Calculated with r2SCAN+rVV10 in VASP, the maximum atomic spin moments of 11 crystals of two elements are summarized in the following table. For the geometries, we relied on an earlier relaxation with r2SCAN. The mean atomic mass is not a calculated quantity but follows directly from the chemical formula.

| crystal | structure | max. spin moment of an atom (μB) | mean atomic mass (u) |
|---|---|---|---|
| Fe2O3 | R-3c | 4.2 | 31.94 |
| NiF2 | P4_2/mnm | 1.7 | 32.23 |
| CoF2 | P4_2/mnm | 2.7 | 32.31 |
| TiCl2 | fluorite | 1.7 | 39.59 |
| CoNi3 | Cu3Au type | 2.0 | 58.75 |
| CoNi2 | CdI2 type | 1.9 | 58.77 |
| CoCu3 | Cu3Au type | 1.8 | 62.39 |
| Co2As | P4/nmm | 1.5 | 64.26 |
| Fe3Pt | Cu3Au type | 3.1 | 90.65 |
| CoRu7 | P-6m2 | 1.8 | 95.80 |
| CoAu3 | Cu3Au type | 2.0 | 162.46 |

For these crystals, knowing the maximum atomic spin moment gives little indication of the mean atomic mass. The maximum atomic spin moment ranges from 1.5 μB for Co2As to 4.2 μB for Fe2O3. Averaged over the 7 crystals that contain cobalt, the maximum atomic spin moment is 2.0 μB. The remaining ones average 2.7 μB.